Calculated layer spacing and mean nearest-neighbour distance for sheets that contain indium

Below are 13 sheets that contain indium. For each one, the table gives layer spacing and mean nearest-neighbour distance. The values come from PET-MAD-S 1.6+D3(BJ) calculations in UPET.

| crystal | form | layer spacing (Å) | mean nearest-neighbour distance (Å) |
|---|---|---|---|
| InSe | parallel, Se over In | 8.41 | 2.6442 |
| In4Se3S | 2 layers | 8.40 | 2.5999 |
| GaInSe2 | 3 layers | 8.18 | 2.5583 |
| ScInSe3 | 2 layers | 9.72 | 2.5842 |
| InTe | 3 layers | 8.81 | 2.8148 |
| Ga2In4Se5S | 2 layers | 8.22 | 2.5154 |
| AlInCdS4 | 2 layers | 12.46 | 2.3686 |
| In3TeSeS | 2 layers | 8.61 | 2.6208 |
| AlIn3Se4 | 2 layers | 5.02 | 2.5375 |
| InSbSe3 | 2 layers | 9.34 | 2.7641 |
| In2Se3 | 2 layers | 7.08 | 2.5953 |
| InSbTe2Se | 2 layers | 9.98 | 2.8874 |
| InBr3 | 2 layers | 6.32 | 2.6886 |

Mean nearest-neighbour distance does not tell us much about layer spacing here. There is no clear pattern. InSbTe2Se has the largest mean nearest-neighbour distance, at 2.8874 Å. AlInCdS4 has the smallest, at 2.3686 Å.